Here are 7 crystals that contain hafnium with their basal-plane product of resistivity and mean free path, Poisson's ratio and Debye temperature, all calculated with r2SCAN in the unnamed plane-wave code.

| crystal | structure | basal-plane product of resistivity and mean free path (×10⁻¹⁶ Ω m²) | Poisson's ratio | elastic Debye temperature (K) |
|---|---|---|---|---|
| HfPdRuSi2 | I-4m2 | 16.5 | 0.303 | 411.69 |
| HfNbB2 | R-3m | 9.6 | 0.249 | 512.43 |
| HfTiN2 | P4/mmm | 6.4 | 0.234 | 643.89 |
| ZrHf2CN2 | P3m1 | 9.3 | 0.215 | 575.82 |
| Hf2TiC3 | P-3m1 | 26.6 | 0.195 | 616.60 |
| ZrHf2C2N | P3m1 | 13.6 | 0.191 | 600.91 |
| HfTi2C2N | I4mm | 13.1 | 0.191 | 747.62 |

I see no clear relation between the Debye temperature and the basal-plane product of resistivity and mean free path in this table. Of all the crystals here, Hf2TiC3 comes out with the largest basal-plane product of resistivity and mean free path (26.6 ×10⁻¹⁶ Ω m²), while HfTiN2 has the smallest (6.4 ×10⁻¹⁶ Ω m²).